This table holds calculated density, volume per atom and formation energy for 17 crystals of space group Cmmm. The method was PBE, and the program was VASP. Do not count the mean atomic mass among the results. You can work it out from the formula.

```
crystal    density (g/cm³)  volume per atom (Å³)  mean atomic mass (u)  formation energy (eV/atom)
MoSe2O9              4.059                  13.6                  33.2                      -0.645
Sr2Br2O              4.247                  27.5                  70.2                      -2.292
MnZnH4               4.261                   8.1                  20.7                       0.239
YSc2Al3O9            4.496                   9.9                  26.9                      -2.979
Ti4CN                4.701                  12.8                  36.2                      -1.017
HfV3S4O4             5.089                  14.2                  43.6                      -1.607
LaAl2Co              5.143                  20.3                  63.0                      -0.420
BaCaZr2O6            5.231                  14.5                  45.6                      -3.237
Hf4Ti4Si5            7.244                  18.4                  80.5                      -0.295
MnFe2                8.232                  11.2                  55.5                       0.062
W3MoSi8              8.838                  13.7                  72.7                      -0.376
Mo8N5                9.168                  11.7                  64.4                      -0.297
NbMo                 9.340                  16.8                  94.4                      -0.083
In2Ag9Au            10.398                  18.6                 116.5                      -0.042
ZrTa                11.178                  20.2                 136.1                       0.154
SrPd3Pt2            11.616                  19.0                 132.8                      -0.467
ReW                 19.705                  15.6                 185.0                       0.125
```

A rough rule holds in this set. A larger volume per atom tends to come with a higher mean atomic mass. Treat it as a tendency only. The trend does not hold for every pair. Compare Sr2Br2O with ReW. The volume per atom of Sr2Br2O is 27.5 Å³, that of ReW is 15.6 Å³. But the mean atomic mass of Sr2Br2O is lower, at 70.2 u against 185.0 u.

Start with the extremes. Sr2Br2O has the largest volume per atom in the table, at 27.5 Å³. MnZnH4 has the smallest, at 8.1 Å³. The volume per atom of LaAl2Co is 20.3 Å³. That of ZrTa is 20.2 Å³, almost the same. The mean atomic mass values are 63.0 u and 136.1 u. These differ clearly.